We report the mean nearest-neighbour distance and density of 12 crystals that contain hafnium. All values were computed with PBE in Quantum ESPRESSO.

```
crystal	structure	mean nearest-neighbour distance (Å)	density (g/cm³)
HfTi2SnO8	Imm2	1.9798	6.2
HfTi2TaN4	P3m1	2.1742	10.2
Ba2HfPbO6	P4/mmm	2.2869	8.1
HfTi3Si4	Pmmm	2.6389	5.8
HfTi3O8	I-42m	1.9047	5.9
CaHfAl2O6	R32	1.9507	6.1
Na2Hf3Cl8	R-3m	2.6333	4.9
Zr3HfN4	Pm-3m	2.2934	8.7
Hf3TiO8	P-43m	2.0078	9.0
HfNiSi	half-Heusler	2.5093	9.1
Zr2HfTiO8	Cm	2.0173	5.4
ZrHfO4	P2_1/c	2.1040	7.1
```

Among these crystals, the mean nearest-neighbour distance is largest for HfTi3Si4 (2.6389 Å). It is smallest for HfTi3O8 (1.9047 Å). In this set, the density does not follow the mean nearest-neighbour distance in any clear way. A similar mean nearest-neighbour distance does not imply a similar density here. Hf3TiO8 and Zr2HfTiO8 have mean nearest-neighbour distances of 2.0078 Å and 2.0173 Å but densities of 9.0 g/cm³ and 5.4 g/cm³.

PBE usually gives volumes slightly larger than measured. Densities are therefore slightly too low.